For 20 point defects in crystals that contain germanium we calculated the maximum shift of a host atom and defect formation energy with PBEsol in Quantum ESPRESSO 7.5, and the results are gathered in the table below.

\begin{tabular}{lrrrr}
\hline
crystal & crystal structure & defect & max. shift of a host atom (Å) & defect formation energy (eV) \\
\hline
Zn3Al2Ge3N8 & Cmm2 & F interstitial, cell of 33 atoms & 0.281 & -0.7 \\
Si2GeSn & P-4m2 & Si-on-Sn antisite, cell of 32 atoms & 0.175 & -0.3 \\
Si2Ge3Sn & Cm & Sn-on-Si antisite (next to 2 Ge, 1 Si and 1 Sn), cell of 36 atoms & 0.173 & 0.2 \\
HfNiGe & half-Heusler & Ni interstitial, cell of 25 atoms & 0.076 & 0.8 \\
Ge3N4 & P31c & H interstitial, cell of 29 atoms & 0.125 & 1.4 \\
Ru4Si3Ge & R3 & Ru vacancy (next to 1 Ge, 6 Ru and 6 Si), cell of 31 atoms & 0.193 & 1.6 \\
Si3Ge4Sn & R3m & Sn vacancy, cell of 31 atoms & 0.631 & 1.6 \\
Si2GeO6 & C2 & Si interstitial, cell of 37 atoms & 1.691 & 1.9 \\
Cr3Ge & Pm-3n & Cr vacancy, cell of 31 atoms & 0.111 & 1.9 \\
SrCu2Ge2 & I4/mmm & Ge vacancy, cell of 24 atoms & 0.397 & 2.0 \\
ZnGeN2 & R-3m & N vacancy, cell of 27 atoms & 0.224 & 2.1 \\
SiGe7 & P3m1 & Si vacancy, cell of 31 atoms & 0.588 & 2.3 \\
GeSnTe2 & Pm & Te interstitial, cell of 25 atoms & 2.043 & 2.4 \\
Ge2SiN4 & Pm & N vacancy (site 8 of 8), cell of 27 atoms & 0.171 & 2.5 \\
W2MoSi4Ge2 & Fmm2 & Si vacancy (next to 2 Ge, 3 Mo, 3 Si and 2 W), cell of 26 atoms & 0.142 & 2.7 \\
Si3Ge & R-3m & Ge vacancy, cell of 31 atoms & 0.094 & 3.3 \\
Si2GeSnO8 & Cmm2 & O vacancy (next to 1 Ge and 2 Si), cell of 23 atoms & 0.537 & 4.6 \\
ZrGe3O8 & Pmmm & O vacancy (site 1 of 4), cell of 35 atoms & 0.448 & 4.7 \\
Si2GeN4 & P2\_1/m & N interstitial, cell of 29 atoms & 1.506 & 4.8 \\
BaCaGe2O6 & P4/mmm & Ba vacancy, cell of 39 atoms & 0.080 & 8.2 \\
\hline
\end{tabular}

Looking at the maximum shift of a host atom, the values span from 0.076 Å for the Ni interstitial in HfNiGe to 2.043 Å for the Te interstitial in GeSnTe2. Knowing the defect formation energy of a crystal here does not tell you much about its maximum shift of a host atom, since the two are not related in any obvious way.